Here are distance to the site's neighbours and maximum atomic spin moment for 9 nickel-doped crystals. None of these are measured. They were calculated with PBE in VASP 6.6.1.

```
crystal  crystal structure                                                               defect  mean distance to neighbours (Å)  max. spin moment of an atom (μB)
Fe2CoPt               Pmm2                                           Ni-doped, cell of 24 atoms                             2.71                               2.8
AlFeCo2            Heusler                                           Ni-doped, cell of 32 atoms                             2.47                               2.7
AlCoIr2              P-3m1                                           Ni-doped, cell of 32 atoms                             2.69                               1.8
CoCO3                 R-3c                                           Ni-doped, cell of 40 atoms                             2.10                               2.6
CuAgO                 Cmme                                           Ni-doped, cell of 24 atoms                             1.84                               0.7
Mg2CoO4             spinel                                           Ni-doped, cell of 28 atoms                             1.86                               3.0
NaCuSe                Cmme  Ni-doped, +0.8% biaxial strain in the (110) plane, cell of 24 atoms                             2.84                               0.7
Li2S          antifluorite                                           Ni-doped, cell of 48 atoms                             2.41                               0.8
MgZnO2                 R3m                                           Ni-doped, cell of 28 atoms                             2.00                               1.6
```

In this table, maximum atomic spin moment and distance to the site's neighbours show no clear relation. Consider the 4 crystals that contain oxygen. On average their distance to the site's neighbours is 1.95 Å. The remaining crystals average 2.62 Å.